**A table of crystals that contain phosphorus with their band gap and effective hole mass**

Below are 13 crystals that contain phosphorus. Their band gap and effective hole mass come from PBEsol+D3 calculations carried out in SIESTA. The structures used here had first been relaxed with PBE. The mean atomic mass is not a result of the calculations. It follows from the formula.

```
crystal      structure  band gap (eV)  mean atomic mass (u)  hole mass (mₑ)
Al2In4As5P          P1          0.404                    77           0.082
AlIn2As2P         P3m1          0.394                    73           0.087
Al5InAs5P           Cm          1.428                    55           0.227
AlGa2AsP2         P3m1          1.138                    51           0.179
Al6As5P             Cm          1.404                    47           0.239
Al3Ga2As2P3        R3m          1.179                    46           0.232
AlGa3P4           Amm2          1.444                    45           0.223
Al2Ga2P3N           Cm          0.915                    38           0.299
Al6P5N            P31m          1.438                    28           0.421
Al4B2P5N            P1          1.027                    25           0.426
Al2B4P5N            Cm          0.896                    22           0.392
AlB5P5N           P31m          0.438                    21           0.384
B6P5N             P31m          0.834                    19           0.386
```

Knowing the band gap of a crystal in this table says little about its effective hole mass. The band gap is 1.428 eV for Al5InAs5P and 1.438 eV for Al6P5N, nearly the same. The effective hole mass, however, is 0.227 mₑ for Al5InAs5P and 0.421 mₑ for Al6P5N. The largest band gap belongs to AlGa3P4, at 1.444 eV. The smallest belongs to AlIn2As2P, at 0.394 eV.